Listed here are 10 crystals that contain tungsten with their band gap, density and effective hole mass, all calculated with GFN1-xTB using tblite 0.8.0.

| crystal | band gap (eV) | density (g/cm³) | hole mass (mₑ) |
|---|---|---|---|
| WMo4S10 (Cm) | 1.19 | 5.62 | 0.89 |
| WMo3Se5S3 (P3m1) | 0.67 | 7.05 | 1.15 |
| W3MoS8 (Imm2) | 1.42 | 7.29 | 0.75 |
| WS2 (P6_3/mmc) | 1.85 | 8.04 | 0.64 |
| WS2 (R3m) | 1.83 | 8.10 | 0.60 |
| W2Mo2TeSe7 (Pm) | 0.88 | 8.85 | 0.78 |
| W3MoSe8 (P-6m2) | 1.10 | 9.30 | 0.80 |
| W4Se5S3 (Cm) | 1.47 | 9.37 | 0.72 |
| W4Se5S3 (Pm) | 1.45 | 9.40 | 0.72 |
| W4Se7S (Pm) | 1.34 | 9.83 | 0.79 |

There is a general tendency for a larger effective hole mass to be accompanied by a smaller band gap. WMo4S10 is an exception: its effective hole mass is larger than that of W2Mo2TeSe7 (0.89 mₑ against 0.78 mₑ), yet its band gap is larger (1.19 eV against 0.88 eV). The mean effective hole mass is 0.87 mₑ for the 5 crystals that contain molybdenum and 0.69 mₑ for the remainder.